### Computed band gap and formation energy for a set of crystals that contain magnesium

The 10 crystals that contain magnesium below are listed with their band gap and formation energy, computed by r2SCAN in VASP. The mean atomic mass is not a calculated result. It follows from the chemical formula.

```
crystal	band gap (eV)	formation energy (eV/atom)	mean atomic mass (u)
Sr2MgTeO6 (Fm-3m)	3.392	-2.6074	42.3
Mg2Cu2AsP (P-6m2)	0.000	-0.3997	46.9
MgZn2Cd2Te5 (R3m)	1.289	-0.6413	101.8
Mg3Cd3Te4S2 (Pm)	1.281	-0.8946	82.1
MgZn5Se3S3 (P3m1)	2.180	-1.0122	57.0
Mg3ZnO4 (P4/mmm)	3.360	-2.6707	25.3
Mg2Ge2Sb3P (C2)	0.896	-0.1818	73.8
NaMgP (P6_3mc)	1.323	-0.5991	26.1
MgCdSnS3 (P3m1)	0.906	-0.8883	58.6
Mg2SnS3 (P-3m1)	1.261	-1.1922	43.9
```

A larger band gap mostly goes with a lower formation energy in these crystals. An exception is NaMgP: its band gap is larger than that of Mg2SnS3 (1.323 eV against 1.261 eV), yet its formation energy is higher (-0.5991 eV/atom against -1.1922 eV/atom). Of the crystals listed, Sr2MgTeO6 has the largest band gap (3.392 eV) and Mg2Cu2AsP the smallest (0.000 eV).